**Fermi velocity and mean nearest-neighbour distance for a set of crystals of space group P4/mmm**

This table contains the Fermi velocity and mean nearest-neighbour distance of 11 crystals of space group P4/mmm. All values were obtained from calculations with PW91 in GPAW 26.7.0.

<table>
<tr><th>crystal</th><th>mean Fermi velocity (×10⁵ m/s)</th><th>mean nearest-neighbour distance (Å)</th></tr>
<tr><td>HfWC2</td><td>7.5</td><td>2.2395</td></tr>
<tr><td>TiNbC2</td><td>6.1</td><td>2.2000</td></tr>
<tr><td>TiGa</td><td>4.1</td><td>2.8127</td></tr>
<tr><td>CsRb</td><td>4.5</td><td>5.2311</td></tr>
<tr><td>ScAgSe2</td><td>5.0</td><td>2.7592</td></tr>
<tr><td>AgRu</td><td>3.5</td><td>2.6507</td></tr>
<tr><td>PdRu</td><td>3.9</td><td>2.7065</td></tr>
<tr><td>LiBi</td><td>12.6</td><td>3.1998</td></tr>
<tr><td>NiRu</td><td>3.7</td><td>2.5907</td></tr>
<tr><td>TaNbC2</td><td>8.4</td><td>2.2369</td></tr>
<tr><td>Al2PtRh</td><td>5.8</td><td>2.6368</td></tr>
</table>

The Fermi velocity does not appear to follow the mean nearest-neighbour distance in any consistent way across this set of crystals. Among the 3 crystals that contain ruthenium, the Fermi velocity averages 3.7 ×10⁵ m/s, whereas the remaining crystals average 6.8 ×10⁵ m/s. The Fermi velocity ranges from 3.5 ×10⁵ m/s for AgRu to 12.6 ×10⁵ m/s for LiBi.